Calculated minimum optical phonon frequency, shear modulus and density of crystals that contain iridium

For 7 crystals that contain iridium we calculated the minimum optical phonon frequency, shear modulus and density with MACE-MPA-0, using MACE. The results are collected in the table below.

```
crystal,structure,min. optical phonon at Γ (cm⁻¹),shear modulus (GPa),density (g/cm³)
Co6Ir,C2/m,101.9,113,11.163
FeNiPdIr,Pmmm,116.7,97,12.799
PtIrSiGe,Pmc2_1,45.6,72,13.059
Ti3IrSi4,Pm,73.3,62,6.516
Al8Cu3Ir,C2,86.4,44,5.464
Ti6CuIr,Pm-3,84.8,39,7.298
NiIrRuSi6,Imm2,61.5,23,6.486
```

- Broadly speaking, the density follows the shear modulus: where one is higher, the other is usually higher.
- The comparison of Co6Ir with PtIrSiGe runs counter to this trend. Although Co6Ir has the higher shear modulus of the two (113 GPa against 72 GPa), its density is lower (11.163 g/cm³ against 13.059 g/cm³).
- Co6Ir shows the highest shear modulus (113 GPa) and NiIrRuSi6 the lowest (23 GPa).